The table below lists the net spin moment per atom and formation energy of 9 crystals of space group Pmmm, which we calculate with PBE in VASP. We take the mean atomic mass from the formula, not from the calculations.

```
crystal     mean atomic mass (u)  net moment per atom (μB)  formation energy (eV/atom)
Ti2NbVS8                    41.3                      0.10                      -0.983
Mn2CuIr                     91.4                      0.00                      -0.115
Al4CoNi2Ag                  49.0                      0.08                      -0.447
ZrVN2                       42.5                      0.00                      -1.302
MnCdO2                      49.8                      0.00                      -1.101
LaYCo10                     68.1                      1.18                      -0.064
VCr3C4                      31.9                      0.40                      -0.043
Fe6Co5Ni                    57.4                      2.17                      -0.036
Zn6Co11B6                   48.1                      0.00                      -0.183
```

In most cases, a larger net spin moment per atom goes together with a higher formation energy. One departure is seen for Ti2NbVS8, whose net spin moment per atom of 0.10 μB is larger than the 0.00 μB of Mn2CuIr, while its formation energy of -0.983 eV/atom is lower than the -0.115 eV/atom of Mn2CuIr. The 4 crystals that contain cobalt have a mean net spin moment per atom of 0.86 μB, the others one of 0.10 μB.